Calculated maximum shift of a host atom and defect formation energy for point defects in crystals that contain oxygen

Here are 11 point defects in crystals that contain oxygen with their maximum shift of a host atom and defect formation energy. The values come from MACE-MPA-0 calculations run in MACE.

```
crystal    crystal structure                                             defect  max. shift of a host atom (Å)  defect formation energy (eV)
Mg3ZnO4                Pm-3m                       Zn vacancy, cell of 31 atoms                          0.130                         3.025
NaTi2BiO6                 R3  Bi-on-Ti antisite (6-fold site), cell of 40 atoms                          0.393                         7.082
BaSrHf2O6             P4/mmm          O vacancy (site 1 of 2), cell of 29 atoms                          0.180                         6.461
Li3Ti8O16              P-4m2                   N interstitial, cell of 28 atoms                          1.082                         3.121
SiO2                P4_12_12                  Cu interstitial, cell of 25 atoms                          0.104                         3.065
Al3GaO6                   Cm  Ga-on-Al antisite (site 3 of 3), cell of 30 atoms                          0.073                         2.842
Ba2IrO4               I4/mmm         O vacancy (next to 2 Ir), cell of 34 atoms                          0.264                         2.761
Nb2CO                  P-6m2                   B interstitial, cell of 37 atoms                          0.063                        -0.257
ScInCdO4                 R3m                  Sc interstitial, cell of 29 atoms                          2.073                        -2.216
ZrHf2GeO8               P2/m                Zr-on-Hf antisite, cell of 24 atoms                          0.043                         0.671
InBO3                   R-3c                   H interstitial, cell of 41 atoms                          0.282                         0.310
```

Sorting by defect formation energy tells little about maximum shift of a host atom. The two look unrelated in this set. The N interstitial in Li3Ti8O16 and the Cu interstitial in SiO2 are close in defect formation energy, 3.121 eV against 3.065 eV. In maximum shift of a host atom they sit well apart, 1.082 Å against 0.104 Å.